**Calculated change in volume per atom, distance to the site's neighbours and density of states near the Fermi level for point defects in crystals that contain phosphorus**

For 7 point defects in crystals that contain phosphorus, the change in volume per atom, distance to the site's neighbours and density of states near the Fermi level given here were computed at the r2SCAN+D3(BJ)-ATM level using the unnamed code.

\begin{tabular}{lrrrrr}
\hline
crystal & crystal structure & defect & change in volume (\%) & mean distance to neighbours (Å) & DOS within 0.4 eV of the Fermi level (states/eV per atom) \\
\hline
In3AsPN & P3m1 & Si-doped, cell of 54 atoms & -0.26 & 2.5274 & 0.1 \\
Nb4P3C & P3m1 & 16.7\% S & 0.14 & 2.6057 & 0.5 \\
MoP2 & Cmc2\_1 & Zr-doped, cell of 36 atoms & 1.92 & 2.5882 & 0.2 \\
SrCuP & P6\_3/mmc & Sn-doped, cell of 24 atoms & 3.72 & 2.5405 & 0.1 \\
Sn4As3P & Pm-3m & Sb-doped, cell of 32 atoms & 0.13 & 2.8460 & 0.3 \\
Sc5PN4 & R-3m & C-doped, cell of 40 atoms & 0.63 & 2.2599 & 0.1 \\
Pd3P & Pnma & Te-doped, cell of 32 atoms & 2.87 & 2.6138 & 0.4 \\
\hline
\end{tabular}

There is a general tendency for the distance to the site's neighbours to increase along with the density of states near the Fermi level, with some departures from it. One departure concerns Nb4P3C with 16.7% S and Sb-doped Sn4As3P. The density of states near the Fermi level is 0.5 states/eV per atom for Nb4P3C with 16.7% S and 0.3 states/eV per atom for Sb-doped Sn4As3P, while the distance to the site's neighbours is 2.6057 Å and 2.8460 Å respectively, so the distance to the site's neighbours of Nb4P3C with 16.7% S is smaller despite the higher density of states near the Fermi level.